## Table of band gap and Young's modulus, crystals that contain oxygen

Calculations with PBEsol in the unnamed plane-wave code gave band gap and Young's modulus for 14 crystals that contain oxygen. The results are listed below.

```
crystal             band gap (eV)  Young's modulus (GPa)
SiGe2SnO8 (P-1)               1.8                    331
HfSiO4 (Pmn2_1)               2.9                    325
Sr2TiNbO6 (P4/mmm)            0.0                    263
TaNb3O8 (Cmmm)                0.0                    261
Ti4O (Pm-3m)                  0.0                    224
La2ScGaO6 (P2_1/c)            4.3                    208
HfTiZn2O6 (R3)                3.1                    206
ZrHfO4 (Pmmn)                 4.2                    189
Th4Se3SO4 (I4mm)              0.7                    171
Li7BiO6 (R3)                  2.2                    128
SrW2O6 (C2/m)                 1.3                    127
HfZnO3 (R-3)                  3.9                    111
VCdO3 (P4mm)                  0.0                     49
Ge3SnO8 (C2)                  2.8                     36
```

SiGe2SnO8 has the highest Young's modulus in the table, 331 GPa. The lowest Young's modulus belongs to Ge3SnO8, with 36 GPa. In this table, the Young's modulus does not follow the band gap in any clear way.